### Calculated values of distance to the site's neighbours, substitution energy and change in volume per atom for tellurium-doped crystals

Here we gather the calculated distance to the site's neighbours, substitution energy and change in volume per atom of 18 tellurium-doped crystals. Every value was obtained with PET-OMat-S using UPET.

```
crystal,crystal structure,defect,mean distance to neighbours (Å),substitution energy (eV),change in volume (%)
Na3BrO,Pm-3m,"Te-doped, cell of 40 atoms",3.2165,1.8,1.64
CaSe,rock salt,"Te-doped, cell of 32 atoms",3.0832,0.9,1.44
NaCl,Immm,"Te-doped, +0.75% biaxial strain in the (110) plane, cell of 32 atoms",3.0074,4.0,2.86
CdSe,rock salt,"Te-doped, cell of 54 atoms",2.9824,0.5,0.79
MgSe,zinc blende,"Te-doped, cell of 54 atoms",2.9702,3.8,1.29
YS,rock salt,"Te-doped, cell of 32 atoms",2.9625,2.0,2.58
In2SbAs,P3m1,"Te-doped, cell of 36 atoms",2.9539,-0.5,0.60
Sn2SeS3,Imm2,"Te-doped, cell of 24 atoms",2.9136,0.5,1.72
ZnSb,Pbca,"Te-doped, cell of 32 atoms",2.8857,-0.3,0.36
Ga2BiSb,I-42d,"Te-doped, cell of 32 atoms",2.8301,-0.5,0.37
Cd4Hg2Se5S,P3m1,"Te-doped, cell of 36 atoms",2.8251,0.3,1.12
GaSb,zinc blende,"Te-doped, cell of 32 atoms",2.7973,-0.1,0.82
Al5BiSb4,I-4m2,"Te-doped, cell of 50 atoms",2.7855,-0.6,-0.22
Mo3Se4,R-3,"Te-doped, cell of 28 atoms",2.7447,0.5,0.64
GaAs,zinc blende,"Te-doped, cell of 32 atoms",2.7314,0.3,2.17
Al4AsP3,Amm2,"Te-doped, −1.2% biaxial strain in the (001) plane, cell of 32 atoms",2.6375,0.8,0.65
CaF2,fluorite,"Te-doped, cell of 24 atoms",2.5525,9.5,4.48
B3AsP2,Imm2,"Te-doped, cell of 30 atoms",2.2252,1.9,1.79
```

On the whole, the change in volume per atom and the substitution energy rise together: where the change in volume per atom is larger, the substitution energy is mostly higher too, with some exceptions. Te-doped GaAs and Te-doped MgSe run against this tendency. Te-doped GaAs has the larger change in volume per atom (2.17 % against 1.29 %), while its substitution energy of 0.3 eV is lower than the 3.8 eV of Te-doped MgSe. The same reversal appears when Te-doped Cd4Hg2Se5S is compared with Te-doped Al4AsP3. The change in volume per atom of Te-doped Cd4Hg2Se5S, 1.12 %, is larger than that of Te-doped Al4AsP3, 0.65 %, whereas the substitution energy of Te-doped Cd4Hg2Se5S is lower, at 0.3 eV against 0.8 eV. All defects are taken to be neutral, and the energies are given for atoms exchanged with the pure elements.